Entries: 6 crystals of space group P4/nmm that contain nickel. Columns: basal-plane product of resistivity and mean free path, c-axis Drude plasma energy and lattice parameter a, as calculated with PBEsol in the unnamed code.

| crystal | basal-plane product of resistivity and mean free path (×10⁻¹⁶ Ω m²) | c-axis Drude plasma energy (eV) | a (Å) |
|---|---|---|---|
| NiRu | 4.0 | 5.983 | 2.6030 |
| TiNi | 7.9 | 3.342 | 3.0629 |
| NiRuGe | 9.1 | 2.907 | 3.5490 |
| NiIrGe | 11.7 | 3.812 | 3.5849 |
| NiPdGe | 25.9 | 3.223 | 3.5820 |
| NiPtGe | 26.4 | 3.128 | 3.6189 |

Of all entries, NiPtGe has the largest lattice parameter a at 3.6189 Å, while NiRu has the smallest at 2.6030 Å. The basal-plane product of resistivity and mean free path and the lattice parameter a tend to rise together, with some exceptions. NiPdGe and NiIrGe run against this: NiPdGe has the larger basal-plane product of resistivity and mean free path (25.9 ×10⁻¹⁶ Ω m² against 11.7 ×10⁻¹⁶ Ω m²), yet its lattice parameter a is smaller, 3.5820 Å against 3.5849 Å.